We calculated the lattice parameter a, band gap, Debye temperature and effective electron mass of 8 crystals of space group I-42m that contain arsenic with PBEsol as implemented in VASP 6.6.1, and the values are collected in the table.

```
crystal       a (Å)  band gap (eV)  elastic Debye temperature (K)  electron mass (mₑ)
Al4SbAs2P    5.7532            1.1                            373                0.22
Ga4AsP3      5.4906            1.3                            404                0.34
Al4Sb3As     6.0471            1.0                            300                0.18
Na4Mg3ZnAs4  6.0904            0.8                            303                0.09
ZnGa2SiAs4   5.6288            0.8                            347                0.05
ZnAl2SiAs4   5.6417            1.2                            370                0.37
BeAl2SiAs4   5.4956            1.0                            415                0.35
B4Sb2AsP     4.9289            0.6                            589                0.30
```

The Debye temperature tended to be lower where the lattice parameter a was larger, with some exceptions. For Al4SbAs2P and ZnGa2SiAs4, the relation was reversed: Al4SbAs2P had the larger lattice parameter a (5.7532 Å, compared with 5.6288 Å), yet its Debye temperature (373 K) was higher than that of ZnGa2SiAs4 (347 K). The 3 crystals that contain phosphorus had a mean Debye temperature of 455 K, compared with 347 K for the remainder.

It should be kept in mind that PBEsol tends to give band gaps below the measured values.